Point defects in crystals that contain antimony, gap between filled and empty levels and outward shift of the neighbours

The table below holds the gap between filled and empty levels and outward shift of the neighbours for 8 point defects in crystals that contain antimony. All values are computed with PBEsol in the unnamed code.

```
crystal         crystal structure                                                           defect  gap between filled and empty levels (eV)  mean outward shift of neighbours (Å)
NiSb2O4                  P4_2/mbc                                     Ni vacancy, cell of 27 atoms                                     0.350                                 0.189
In3SbAsP                     Imm2                                      P vacancy, cell of 29 atoms                                     0.000                                -0.322
Al3Ga4InSb6As2                 Pm             Al vacancy (next to 2 As and 2 Sb), cell of 31 atoms                                     0.000                                -0.291
Al2Ga2In3Sb7                  R3m                Ga-on-Sb antisite (site 4 of 7), cell of 42 atoms                                     0.000                                -0.195
GaIn7Sb7As                     Cm                Ga-on-In antisite (site 3 of 7), cell of 32 atoms                                     0.018                                -0.122
In4SbAsP2                    Pmm2  P-on-In antisite (next to 1 As, 2 P and 1 Sb), cell of 32 atoms                                     0.129                                -0.129
AlGaInSb3                    Imm2                              In-on-Ga antisite, cell of 30 atoms                                     0.298                                 0.135
Al4GaSb5                      R3m                                     Ga vacancy, cell of 39 atoms                                     0.000                                -0.297
```

On the whole, a larger gap between filled and empty levels goes with a larger outward shift of the neighbours in this table. Compare the P-on-In antisite in In4SbAsP2 with the Ga-on-In antisite in GaIn7Sb7As. With 0.129 eV against 0.018 eV, the P-on-In antisite in In4SbAsP2 has a larger gap between filled and empty levels, yet its outward shift of the neighbours of -0.129 Å is smaller than the -0.122 Å of the Ga-on-In antisite in GaIn7Sb7As. For the 4 crystals that contain arsenic, the gap between filled and empty levels averages 0.037 eV, against 0.162 eV for the remaining ones.